Below are PBEsol values of lattice parameter a, band gap and formation energy for 7 crystals of space group Pa-3 that contain selenium, all calculated with Quantum ESPRESSO.

```
crystal  a (Å)  band gap (eV)  formation energy (eV/atom)
FeSe2    5.685            0.0                       −0.44
PdSe2    6.155            0.0                       −0.29
ZnSe2    6.233            0.7                       −0.34
CdSe2    6.612            0.5                       −0.32
RuSe2    5.914            0.2                       −0.49
SnSe2O6  8.237            2.9                       −1.09
MnSe2    5.792            0.0                       −0.36
```

The lattice parameter a is usually larger where the band gap is larger. Exceptions exist. One is ZnSe2, whose band gap of 0.7 eV is larger than the 0.5 eV of CdSe2, while its lattice parameter a of 6.233 Å is smaller than the 6.612 Å of CdSe2.